Table of mean nearest-neighbour distance and maximum zone-centre phonon frequency without LO shift for crystals of space group P-6m2 that contain sulfur

For 13 crystals of space group P-6m2 that contain sulfur, the table gives mean nearest-neighbour distance and maximum zone-centre phonon frequency without LO shift as calculated with PET-OMat-S in UPET.

| crystal | mean nearest-neighbour distance (Å) | max. phonon at Γ, no LO shift (cm⁻¹) |
|---|---|---|
| Na6SiS | 2.945 | 235.0 |
| Ca3Se2S | 2.941 | 280.0 |
| Rb2HfCdS4 | 2.649 | 363.3 |
| TaSbS2 | 2.565 | 386.6 |
| Nb2SeS | 2.562 | 303.6 |
| Y2MgSnS6 | 2.535 | 371.3 |
| Mg4As2S | 2.521 | 429.6 |
| Y2MgTiS6 | 2.512 | 397.6 |
| Ti3SeS2 | 2.501 | 352.9 |
| TiWPS | 2.455 | 387.4 |
| Ta3GeS4O | 2.340 | 652.6 |
| V2CuAuS4 | 2.283 | 478.5 |
| Na2Be3S4 | 2.223 | 713.1 |

Crystals with a higher maximum zone-centre phonon frequency without LO shift mostly have a smaller mean nearest-neighbour distance. Exceptions exist. For TaSbS2, the maximum zone-centre phonon frequency without LO shift is 386.6 cm⁻¹ and the mean nearest-neighbour distance 2.565 Å, for Ti3SeS2 they are 352.9 cm⁻¹ and 2.501 Å, so the maximum zone-centre phonon frequency without LO shift of TaSbS2 is higher while its mean nearest-neighbour distance is larger.